This table covers 17 crystals of space group P2/c that contain oxygen. For each of them it gives the lattice parameter c, density and formation energy. The values come from PBEsol calculations run in Quantum ESPRESSO.

```
crystal,c (Å),density (g/cm³),formation energy (eV/atom)
InCuO,6.56,6.37,-0.4632
TaVBi2O8,6.18,7.22,-2.0767
HfTiO4,5.74,6.37,-3.3713
ZrGeO4,5.64,5.12,-2.5197
HfGeO4,5.63,7.17,-2.5923
HfTi3O8,5.61,5.20,-3.2550
LaNbO4,5.46,6.05,-3.2316
LaTaO4,5.46,7.83,-3.3138
HfTiO,5.35,9.92,-1.8279
YTaO4,5.28,7.64,-3.3596
YNbO4,5.28,5.66,-3.2757
NbSnO4,5.20,6.20,-2.1744
NbInO4,5.14,6.27,-2.3027
TiSiO4,5.13,3.90,-2.9000
ScTaO4,5.10,6.95,-3.2887
NiWO4,4.89,8.19,-1.6938
NbAlO4,4.87,5.07,-2.8996
```

- The formation energy ranges from -3.3713 eV/atom for HfTiO4 to -0.4632 eV/atom for InCuO.
- The density and the formation energy show no clear relation in this table.
- InCuO and NbInO4 have nearly the same density, 6.37 g/cm³ and 6.27 g/cm³. Their formation energies differ clearly, -0.4632 eV/atom against -2.3027 eV/atom.